The defect formation energy and density of states near the Fermi level of point defects in crystals that contain carbon

Calculated with PBEsol in GPAW 26.7.0, the defect formation energy and density of states near the Fermi level of 15 point defects in crystals that contain carbon are set out below.

```
crystal      crystal structure                                                     defect  defect formation energy (eV)  DOS within 0.4 eV of the Fermi level (states/eV per atom)
KAgMo2C2                 P-6m2                               Ag vacancy, cell of 23 atoms                          1.64                                                       0.70
TiTaNb2C2                 P3m1                        Nb-on-Ta antisite, cell of 24 atoms                          0.14                                                       0.61
VSiC2                   P6_3mc  Si-on-C antisite (next to 3 Si and 1 V), cell of 32 atoms                          2.39                                                       0.54
W2C                       Pbcn                           C interstitial, cell of 25 atoms                          1.84                                                       0.49
Hf2InC                P6_3/mmc                               Hf vacancy, cell of 31 atoms                          5.56                                                       0.44
TaSiC2                    P3m1          Si-on-Ta antisite (site 1 of 3), cell of 36 atoms                          0.54                                                       0.34
ZrTa2C3                  P-3m1                        Ta-on-Zr antisite, cell of 24 atoms                          0.78                                                       0.31
HfTa2C3                  P-3m1                 C vacancy (next to 6 Ta), cell of 23 atoms                          0.71                                                       0.29
HfTa2NbC4                 P2/m                 Ta vacancy (site 2 of 2), cell of 31 atoms                          5.86                                                       0.27
HfTaC2                    R-3m                        Hf-on-Ta antisite, cell of 28 atoms                         -0.54                                                       0.25
Si4Ge3Sn2C3               P3m1                 Sn vacancy (4-fold site), cell of 35 atoms                          4.40                                                       0.24
Hf4Nb2C3N3                  Pm         Nb vacancy (next to 4 C and 2 N), cell of 23 atoms                          4.55                                                       0.19
Si7C                        Cm           C-on-Si antisite (site 3 of 7), cell of 32 atoms                          2.47                                                       0.15
Si3Ge2C                   P3m1                         Si-on-C antisite, cell of 24 atoms                         -1.96                                                       0.13
Si7Ge2C                     Cm          Ge-on-Si antisite (site 5 of 7), cell of 30 atoms                          0.17                                                       0.07
```

At 0.70 states/eV per atom, the density of states near the Fermi level of the Ag vacancy in KAgMo2C2 is the highest in the table. The density of states near the Fermi level of the Ge-on-Si antisite in Si7Ge2C, at 0.07 states/eV per atom, is the lowest. Within this set of crystals, the density of states near the Fermi level cannot be read off from the defect formation energy. The 3 crystals that contain germanium have a mean density of states near the Fermi level of 0.15 states/eV per atom, against 0.38 states/eV per atom for the rest. The defects considered carry no charge, and their energies assume that atoms are exchanged with the pure elements.